Table of densities for crystals that contain niobium

Using VASP 6.6.1 with PBEsol, we computed densities for 12 crystals that contain niobium. The values follow. Mean atomic masses come directly from the formulas, not from the calculations. Some of these crystals exist only on paper, and calculations of this kind do not show which can be made.

```
crystal      structure  density (g/cm³)  mean atomic mass (u)
TiNbIr4          F-43m           16.084                 151.6
TaNbCN            Amm2           11.589                  75.0
TaNb5N6            P-6            8.988                  60.8
TaNb2VAs2P2     Pmn2_1            8.321                  78.7
TaNbAl2        Heusler            8.320                  82.0
TaNbV2Si4         Pmm2            7.100                  61.0
ZrNbCo4Si4        C2/m            6.901                  53.2
Nb2BS         P6_3/mmc            6.888                  57.2
Zr2HfNbO8         Cmm2            6.498                  48.5
Hf3Nb2S10       I4/mmm            6.179                  69.5
KLaTiNbO6        F-43m            5.604                  41.5
TiNbO4         P-42_1m            5.125                  34.1
```

Crystals whose mean atomic mass is higher tend to have a higher density as well. Compared with ZrNbCo4Si4, Hf3Nb2S10 has a higher mean atomic mass (69.5 u, 53.2 u) and still a lower density (6.179 g/cm³, 6.901 g/cm³).

Hf3Nb2S10 is less dense than ZrNbCo4Si4 although its atoms are heavier, because they take up more room: a volume per atom of 18.665 Å³ against 12.807 Å³. Crystals that contain oxygen (3 in all) average 5.742 g/cm³ in density, against 8.930 g/cm³ for the remaining ones.